### Crystals that contain strontium and their calculated band gaps

Gathered in the table are 12 crystals that contain strontium, together with their band gaps as calculated with VASP using HSE06. The crystal structures used here had previously been relaxed with PBE. The mean atomic mass given in the table is not a calculated result but follows directly from the chemical formula.

```
crystal,structure,band gap (eV),mean atomic mass (u)
BaSrAl8,C2/m,0.00,44.08
Sr2Pb2Bi3Cl3,Cm,0.00,132.29
SrGaSnH,P3m1,0.88,69.27
BaSrScNbO6,P4/nmm,1.92,45.88
Sr2ScTaO6,P4/mmm,2.62,49.71
SrSc2SnO6,R32,2.63,39.22
SrMgBr4,P4/mmm,2.97,71.92
BaSrTi2O6,Pmm2,3.25,41.67
BaSr2Ti2SnO9,P3m1,3.98,44.73
SrBiBrO2,Cmcm,4.25,81.70
Ba2SrZr3O9,P4/mmm,4.67,52.00
CsSrCl3,Cmcm,6.57,65.38
```

No consistent connection between the band gap and the mean atomic mass emerges from these data.